The band gap and electron affinity of films with (110) faces that contain nitrogen

We calculated the band gap and electron affinity for 10 films with (110) faces that contain nitrogen with PBEsol in GPAW 26.7.0. The results are given in the table. The calculations started from structures that had been relaxed with PBE.

```
crystal         crystal structure    film  band gap (eV)  electron affinity (eV)
LiSi2N3(110)               Cmc2_1  13.8 Å            3.7                    1.87
YN(110)                 rock salt   6.9 Å            1.0                    1.91
ScAlN2(110)                P4/mmm   8.7 Å            1.3                    2.42
MgHfN2(110)                 I-42d   8.6 Å            1.3                    2.68
YScInN3(110)                 I4mm   4.7 Å            0.5                    3.21
Al2Ga2PN3(110)               Fmm2  11.9 Å            0.9                    3.64
LiNO2(110)                   Imm2  13.9 Å            2.0                    3.99
BN(110)               zinc blende   5.1 Å            2.5                    4.02
GaN(110)              zinc blende  11.2 Å            1.5                    4.37
NbNO(110)                  I4_1md   7.0 Å            1.8                    4.57
```

In this set, the electron affinity ranged from 1.87 eV for LiSi2N3(110) to 4.57 eV for NbNO(110). The electron affinity did not follow the band gap in any clear way here.